All values in the table were calculated with LDA in GPAW and give the mean nearest-neighbour distance and minimum direct gap of 6 crystals of space group C222.

```
crystal   mean nearest-neighbour distance (Å)  minimum direct gap (eV)
Si2CO6                                   1.47                      5.9
HfSi2O6                                  1.65                      5.0
TiSi2O6                                  1.64                      4.4
Zr3HfO8                                  2.04                      4.1
Mg3Te2Se                                 2.68                      1.2
Zn5CdTe6                                 2.64                      0.5
```

The mean nearest-neighbour distance is largest for Mg3Te2Se (2.68 Å) and smallest for Si2CO6 (1.47 Å). Where the mean nearest-neighbour distance is larger, the minimum direct gap is mostly smaller. Compared with TiSi2O6, HfSi2O6 has the larger mean nearest-neighbour distance (1.65 Å against 1.64 Å), yet its minimum direct gap is larger, at 5.0 eV against 4.4 eV.